The table lists the Young's modulus, effective hole mass, longitudinal speed of sound and Debye temperature of 10 crystals that contain aluminium, calculated with PBE in the unnamed code. Whether every one of these crystals can actually be made is not settled by such calculations. Some exist only on paper.

```
crystal            Young's modulus (GPa)  hole mass (mₑ)  longitudinal speed of sound (km/s)  elastic Debye temperature (K)
LuAl2GaO6 (R3)                     221.5            1.80                                 6.8                            559
Al3SbAs2 (Pm)                       88.7            0.22                                 5.3                            342
Lu2ScAlO6 (P-6m2)                  199.4            1.51                                 6.2                            479
Al4SbAs2P (Cm)                      95.0            0.24                                 5.7                            375
LuAlGa2O6 (R3)                     201.6            2.59                                 6.3                            508
ScAlBi2O6 (P-6m2)                  124.0            1.44                                 5.4                            357
Zn2Cr3AlS8 (R-3m)                  111.9            2.41                                 6.2                            431
AlGa2B3P6 (Cm)                     181.6            0.29                                 7.8                            622
Al2Ga3As4P (R3m)                   104.0            0.14                                 5.3                            363
Y2Al2GaInN6 (P1)                   155.1            1.56                                 6.7                            475
```

A higher Debye temperature tends to go with a higher Young's modulus. Compare Al4SbAs2P and ScAlBi2O6: the Debye temperature of Al4SbAs2P is higher (375 K against 357 K), but its Young's modulus is lower (95.0 GPa against 124.0 GPa). AlGa2B3P6 also deviates. Its Debye temperature of 622 K is higher than the 508 K of LuAlGa2O6, but its Young's modulus of 181.6 GPa is lower than the 201.6 GPa of LuAlGa2O6. The 3 crystals that contain lutetium have a mean Young's modulus of 207.5 GPa, the others one of 122.9 GPa. The highest Young's modulus belongs to LuAl2GaO6 at 221.5 GPa, the lowest Young's modulus to Al3SbAs2 at 88.7 GPa.